In the table, calculated values of the density of states near the Fermi level and work function are given for 7 films that contain cobalt. The calculations were performed with SIESTA 5.4.2 at the revPBE level. The calculations were based on structures relaxed in advance with PBE.

| crystal | crystal structure | film | DOS within 0.2 eV of the Fermi level (states/eV per atom) | work function (eV) |
|---|---|---|---|---|
| CoPtSeO(11-20) | R3m | 7.9 Å | 0.69 | 4.59 |
| CoNiSi2(001) | P2_1 | 13.4 Å | 0.50 | 4.50 |
| FeCo(110) | CsCl type | 12.1 Å | 0.56 | 4.39 |
| TiCo2MoSi2(100) | Pmn2_1 | 3.6 Å | 1.22 | 4.23 |
| CoRh(11-20) | WC type | 5.3 Å | 1.28 | 4.03 |
| CoAg(11-20) | R-3m | 6.8 Å | 1.07 | 3.82 |
| Ta2Co(101) | I4/mcm | 5.8 Å | 1.25 | 3.65 |

Where the work function is larger, the density of states near the Fermi level is mostly lower. CoPtSeO(11-20) goes against this: its work function is larger than that of CoNiSi2(001) (4.59 eV against 4.50 eV), yet its density of states near the Fermi level is higher (0.69 states/eV per atom against 0.50 states/eV per atom). Among the crystals listed, the density of states near the Fermi level is highest for CoRh(11-20), at 1.28 states/eV per atom, and lowest for CoNiSi2(001), at 0.50 states/eV per atom.